The table below gives the maximum gap near the Fermi level and change in volume per atom of 13 point defects in crystals that contain phosphorus, calculated with LDA in GPAW.

```
crystal	crystal structure	defect	max. gap near the Fermi level (eV)	change in volume (%)
NiSi3P4	I-42m	Al-doped, cell of 32 atoms	0.23	0.9
Al2GaAsP2	I-4m2	25% Pb	0.45	6.3
InP	zinc blende	Hg-doped, cell of 32 atoms	0.51	-0.3
Ga6AsP5	Pm	8.33% Ge	0.56	0.5
AlGa3As2P2	Pm	8.33% Si, +1.6% biaxial strain in the (001) plane	0.62	-0.6
GaP	I-4m2	12.5% Sn, +2.4% biaxial strain in the (001) plane	0.63	1.1
GaIn3P4	P-43m	6.25% Te	0.67	2.9
AlP	wurtzite	25% Sn	0.80	7.6
Li4Zn4AsP3	P-43m	Ag-doped, cell of 24 atoms	0.82	0.9
Ga2AsP	P-4m2	6.25% Si, +1% biaxial strain in the (001) plane	0.85	-0.3
Al4AsP3	Amm2	6.25% Pb	0.92	2.0
Al3GaP4	Cc	12.5% C	1.17	-6.2
Al3AsP2	I-4m2	Ti-doped, cell of 30 atoms	1.21	0.5
```

The largest maximum gap near the Fermi level in the table belongs to Ti-doped Al3AsP2, at 1.21 eV, and the smallest to Al-doped NiSi3P4, at 0.23 eV. For this set of crystals, maximum gap near the Fermi level and change in volume per atom appear to be unrelated. The 6 crystals that contain aluminium have a mean maximum gap near the Fermi level of 0.86 eV. For the others the mean is 0.61 eV.